# Crystals of space group C2/m that contain oxygen: computed band gap and effective hole mass

The table lists 9 crystals of space group C2/m that contain oxygen. For each, the band gap and effective hole mass come from LDA calculations run in SIESTA 5.4.2.

```
crystal    band gap (eV)  hole mass (mₑ)
Sr2ZrSnO6            3.8             2.1
Si3GeO8              3.8             1.3
Mg5ZnO6              3.8             1.7
NbAlO4               3.4             2.7
LiScZr2O6            3.3             1.4
Si3CO8               3.1             1.4
TiO2                 2.8             3.7
Li5SbO5              2.8             1.4
Cr2CuAgO4            0.4             1.1
```

For this set, the band gap and the effective hole mass appear unrelated.